Below are the volume per atom, density and formation energy of 17 crystals that contain zirconium, all computed with PBEsol using VASP 6.6.1.

```
crystal      structure  volume per atom (Å³)  density (g/cm³)  formation energy (eV/atom)
BaLa2Zr          P-6m2                33.280            6.316                       0.226
Zr3Hf2Pb         P-6m2                22.682           10.223                      -0.059
ZrPd6Si3Ge3      P-6m2                15.472            8.519                      -0.456
ZrMoC             P31m                14.040            7.853                      -0.460
ZrHfMo2C4         C2/m                11.155            9.483                      -0.520
ZrTiSiGe          Pmmm                16.520            6.026                      -0.590
ZrHfSiC            R3m                15.496            8.300                      -0.793
ZrCrAgS4        P2_1/m                18.880            4.766                      -0.921
Zr3Hf2S10       I4/mmm                19.579            5.378                      -1.324
ZrNb2N3         P4/mmm                10.919            8.087                      -1.452
ZrNb2N3         I4/mmm                10.944            8.068                      -1.463
Zr2HfN3       P6_3/mmc                11.645            9.576                      -1.934
ZrSiGeSnO8        Pmmm                10.724            5.660                      -2.285
ZrGeO4           P-4m2                10.552            5.976                      -2.420
CaZrTiPbO6        Aem2                13.090            6.119                      -2.871
ZrNbO4              Pc                10.787            6.366                      -3.039
ZrSiO4            C2/m                12.125            4.184                      -3.075
```

The largest volume per atom belongs to BaLa2Zr at 33.280 Å³, the smallest volume per atom to ZrGeO4 at 10.552 Å³. A higher formation energy tends to go with a larger volume per atom. Compare ZrMoC and Zr3Hf2S10: the formation energy of ZrMoC is higher (-0.460 eV/atom against -1.324 eV/atom), but its volume per atom is smaller (14.040 Å³ against 19.579 Å³). Likewise, ZrNb2N3 (P4/mmm) has a higher formation energy than CaZrTiPbO6 (-1.452 eV/atom against -2.871 eV/atom), yet its volume per atom is smaller, at 10.919 Å³ against 13.090 Å³.